Here I report calculated maximum gap near the Fermi level and maximum shift of a host atom for 15 hydrogen interstitials. All values come from r2SCAN calculations carried out in VASP.

| crystal | crystal structure | defect | max. gap near the Fermi level (eV) | max. shift of a host atom (Å) |
|---|---|---|---|---|
| AlF3 | R-3c | H interstitial, cell of 33 atoms | 4.494 | 0.10 |
| SiGe2C3 | Cm | H interstitial, cell of 37 atoms | 0.532 | 0.10 |
| NbFeO4 | P2/c | H interstitial, cell of 25 atoms | 1.082 | 0.20 |
| TiO2 | P4_2/mnm | H interstitial, cell of 25 atoms | 2.530 | 0.24 |
| GeSn3O8 | Pmmm | H interstitial, cell of 25 atoms | 1.668 | 0.26 |
| Sc2AlInO6 | R3 | H interstitial, cell of 41 atoms | 3.963 | 0.29 |
| HfGe2SnO8 | Cmm2 | H interstitial, cell of 25 atoms | 2.670 | 0.31 |
| Al2GaN3 | C222 | H interstitial, cell of 25 atoms | 3.434 | 0.32 |
| ZrO2 | P4_2/mnm | H interstitial, cell of 25 atoms | 4.297 | 0.34 |
| Ba2HfTiO6 | P4mm | H interstitial, cell of 31 atoms | 2.598 | 0.39 |
| Al2GaAs3 | P3m1 | H interstitial, cell of 25 atoms | 1.540 | 0.42 |
| Sr2Si | Pnma | H interstitial, cell of 25 atoms | 0.808 | 0.42 |
| Ta2O5 | Pbam | H interstitial, cell of 29 atoms | 3.472 | 0.42 |
| GaAs | zinc blende | H interstitial, cell of 33 atoms | 0.647 | 0.55 |
| BeSiN2 | I-42d | H interstitial, cell of 33 atoms | 3.186 | 0.62 |

In these data, knowing the maximum shift of a host atom of a crystal says little about its maximum gap near the Fermi level.